Comparing volumes per atom across crystals that contain manganese

For 12 crystals that contain manganese, we worked out the volumes per atom. The method was PET-OMat-S, and the program was UPET. The table shows the values. Unlike the other columns, the mean atomic mass is not calculated. It is taken from the formula.

| crystal | volume per atom (Å³) | mean atomic mass (u) |
|---|---|---|
| LuMn2Sb2 (P-3m1) | 23.87 | 105.7 |
| Sr2MnCoO6 (Fm-3m) | 11.74 | 38.5 |
| Mn2Fe2CoNi (P4mm) | 11.67 | 56.5 |
| MnCo5Ni4 (P3m1) | 10.79 | 58.4 |
| MnNi5Pd6 (P4/mmm) | 13.16 | 82.2 |
| MnFePdPt (Pmm2) | 14.42 | 103.1 |
| Mn3Fe4 (R-3m) | 11.18 | 55.5 |
| Mn4CoNi2Pt (P4mm) | 12.86 | 73.9 |
| MnCoPt2 (P3m1) | 14.19 | 126.0 |
| MnCu (R-3m) | 12.08 | 59.2 |
| MnAl2Mo3 (P4mm) | 14.64 | 66.1 |
| MnN (rock salt) | 8.38 | 34.5 |

In most cases, a higher mean atomic mass goes with a larger volume per atom. There may be exceptions. MnCo5Ni4 and Sr2MnCoO6 go against this trend. The mean atomic mass of MnCo5Ni4 is higher (58.4 u against 38.5 u). But its volume per atom is smaller (10.79 Å³ against 11.74 Å³). The largest volume per atom belongs to LuMn2Sb2, with 23.87 Å³. The smallest volume per atom belongs to MnN, with 8.38 Å³.